## Shear modulus and minimum direct gap calculated for crystals of three elements

For this part of the report, 16 crystals of three elements were calculated with PBEsol+D3 in SIESTA 5.4.2, and their shear modulus and minimum direct gap are given in the table.

| crystal | structure | shear modulus (GPa) | minimum direct gap (eV) |
|---|---|---|---|
| NaAgBr2 | R-3m | 13 | 2.421 |
| LiAsI4 | C2/m | 13 | 1.372 |
| LiAsBr4 | C2/m | 14 | 2.062 |
| NaClO3 | P2_1/m | 17 | 4.749 |
| MgZnSe2 | R3m | 18 | 1.806 |
| Ag2SiF6 | Fm-3m | 18 | 2.627 |
| In3AsP2 | Imm2 | 29 | 0.359 |
| SrMgSe2 | R-3m | 33 | 2.375 |
| CaCdF4 | Pmmn | 35 | 4.293 |
| MgBe2As2 | P-3m1 | 42 | 2.562 |
| Al3AsP2 | Imm2 | 43 | 1.455 |
| Ga3BAs4 | P-43m | 52 | 1.097 |
| AlCuO2 | R-3m | 72 | 2.607 |
| GaAlN2 | P3m1 | 113 | 2.939 |
| SiSnC2 | R3m | 120 | 2.082 |
| MgBe2N2 | P-3m1 | 191 | 5.266 |

I looked for a link between minimum direct gap and shear modulus but found none that was clear in these data. Although the minimum direct gap of LiAsBr4 (2.062 eV) was very close to that of SiSnC2 (2.082 eV), the shear modulus was clearly different: 14 GPa for LiAsBr4 and 120 GPa for SiSnC2.